# Net spin moment per atom, density and Fermi velocity for a set of crystals of space group P4/mmm that contain platinum

I ran r2SCAN calculations in the unnamed plane-wave code for 6 crystals of space group P4/mmm that contain platinum, and the table below gives the net spin moment per atom, density and Fermi velocity that came out of them. I included the mean atomic mass, though it comes from the formula alone and not from the calculations.

```
crystal	mean atomic mass (u)	net moment per atom (μB)	density (g/cm³)	mean Fermi velocity (×10⁵ m/s)
Cu2PtRh	106.3	0.361	13.476	3.2
FePt	125.5	1.774	14.988	5.4
FeCoPt2	126.2	1.489	15.357	5.6
FeNiPt2	126.2	1.291	15.489	4.5
FePdPt2	138.1	1.178	15.720	4.2
CoPt	127.0	1.224	15.793	4.6
```

The net spin moment per atom follows the Fermi velocity fairly well, in the sense that crystals whose Fermi velocity is higher mostly have a larger net spin moment per atom too. An example that does not follow the pattern is FeCoPt2, whose Fermi velocity of 5.6 ×10⁵ m/s exceeds the 5.4 ×10⁵ m/s of FePt, while the net spin moment per atom of FeCoPt2 (1.489 μB) is smaller than that of FePt (1.774 μB). The Fermi velocity ranges from 3.2 ×10⁵ m/s for Cu2PtRh up to 5.6 ×10⁵ m/s for FeCoPt2.